**Exercise: band gaps for crystals that contain caesium**

This exercise uses 11 crystals that contain caesium. Their band gaps come from calculations with PBE+D3(BJ) in the unnamed plane-wave code. Unlike the other values, the mean atomic mass follows directly from the formula.

```
crystal           structure  band gap (eV)  mean atomic mass (u)
CsPbCl3    cubic perovskite           2.07                 89.29
Cs2Ga2Se5              C2/c           2.03                 88.90
CsPbBr3    cubic perovskite           1.63                115.96
CsPbI3     cubic perovskite           1.34                144.16
Cs2O                  P-3m1           0.95                 93.94
CsSnBr3    cubic perovskite           0.43                 98.27
CsSnI3     cubic perovskite           0.26                126.46
Cs2Br             CdI2 type           0.00                115.24
CsV3Sb5              P6/mmm           0.00                 99.39
CsTa2S4               P-6m2           0.00                 89.01
CsC16                P6/mmm           0.00                 19.12
```

Sort the crystals by band gap. The mean atomic mass then rises and falls without a clear trend. Take the 3 crystals that contain lead. Their band gap is 1.68 eV on average. The remaining crystals average 0.46 eV.